**Volume per atom and formation energy across crystals of space group R-3**

The table below lists the volume per atom and formation energy of 9 crystals of space group R-3, all calculated with SevenNet-0 in SevenNet 0.13.0.

| crystal | volume per atom (Å³) | formation energy (eV/atom) |
|---|---|---|
| Al2O3 | 9.172 | -2.9851 |
| Ba2MgB6O12 | 12.024 | -2.7117 |
| LaAlO3 | 12.735 | -3.1046 |
| MgTiBi2O6 | 12.801 | -2.0905 |
| BaSbO3 | 15.715 | -2.0675 |
| NbAl10Mo | 15.815 | -0.2963 |
| YCu3S3 | 17.644 | -0.8531 |
| YCu3Se3 | 20.030 | -0.7432 |
| YCu3Te3 | 23.995 | -0.5354 |

Sorting the table by formation energy shows the volume per atom mostly rising with it, so crystals with a higher formation energy usually have a larger volume per atom. The tendency does not hold for NbAl10Mo and YCu3Se3. Although the formation energy of NbAl10Mo is higher (-0.2963 eV/atom against -0.7432 eV/atom), its volume per atom is smaller than that of YCu3Se3 (15.815 Å³ against 20.030 Å³).